# Poisson's ratio, electron–phonon coupling constant and elastic constant C11 across a set of crystals that contain aluminium

The table below lists the Poisson's ratio, electron–phonon coupling constant and elastic constant C11 of 11 crystals that contain aluminium. All values were calculated with PBEsol in the unnamed code.

| crystal | Poisson's ratio | electron–phonon coupling λ | C11 (GPa) |
|---|---|---|---|
| TaAl2W5 (P-4m2) | 0.2633 | 0.273 | 513.5 |
| TiAl2W5 (P-4m2) | 0.2708 | 0.495 | 488.4 |
| AlGaRu2 (Heusler) | 0.2883 | 0.378 | 335.5 |
| Al4CuRh5 (P4/mmm) | 0.2834 | 0.135 | 335.3 |
| Al2Ir (P-62m) | 0.3085 | 0.189 | 331.3 |
| Al3PtRhRu (P4mm) | 0.2970 | 0.227 | 306.9 |
| HfTaAl4 (F-43m) | 0.2207 | 0.307 | 283.1 |
| TiAlNiCu (F-43m) | 0.3195 | 0.304 | 209.8 |
| Al2NiPt (Heusler) | 0.3821 | 0.565 | 206.2 |
| SrAl2 (cubic Laves) | 0.1926 | 0.412 | 101.5 |
| ScAl (CsCl type) | 0.2703 | 0.171 | 98.0 |

If we compare the electron–phonon coupling constant with the elastic constant C11, no clear pattern appears. Knowing one of them here does not tell us much about the other. Among these crystals, the electron–phonon coupling constant is largest for Al2NiPt, where it reaches 0.565. It is smallest for Al4CuRh5, at 0.135.